The table holds 15 crystals that contain zinc with their formation energy, transverse speed of sound and Young's modulus, all calculated with PBE using VASP.

```
crystal     structure  formation energy (eV/atom)  transverse speed of sound (km/s)  Young's modulus (GPa)
ZnCd2Te2S        P3m1                       −0.42                               1.5                     30
YZn2Cu        Heusler                       −0.22                               1.6                     47
ZnCd2TeSe2       P3m1                       −0.58                               1.8                     46
MgZnSe2          Cmmm                       −0.94                               1.8                     35
Zn2CdHgS4       P-42m                       −0.57                               2.1                     62
Li5Zn           P-62m                       −0.07                               2.3                     23
MgZnCdS3         P3m1                       −0.93                               2.4                     57
MgZnIn4S8       F-43m                       −0.71                               2.5                     68
ZnNi2Re          Pmmm                       −0.01                               2.5                    201
Mg3ZnTeS3        Amm2                       −1.12                               2.5                     52
Zn5CdSeS5        P3m1                       −0.74                               2.5                     73
ZnGeAs2         P-4m2                       −0.14                               2.6                     84
TiZn             R-3m                       −0.04                               2.7                    111
MgZnO2           P3m1                       −2.05                               3.3                    119
ZnCo3C          Pm-3m                       −0.04                               3.7                    291
```

- I see a tendency for the transverse speed of sound to be higher where the Young's modulus is higher.
- One exception is YZn2Cu: its Young's modulus is higher than that of Li5Zn (47 GPa against 23 GPa), yet its transverse speed of sound is lower (1.6 km/s against 2.3 km/s).
- The transverse speed of sound runs from 1.5 km/s for ZnCd2Te2S up to 3.7 km/s for ZnCo3C.
- Averaged over the 3 crystals that contain tellurium, the transverse speed of sound is 1.9 km/s. For the rest it is 2.5 km/s.

Some of these crystals exist only on paper, and nothing in these calculations tells me whether they can be made.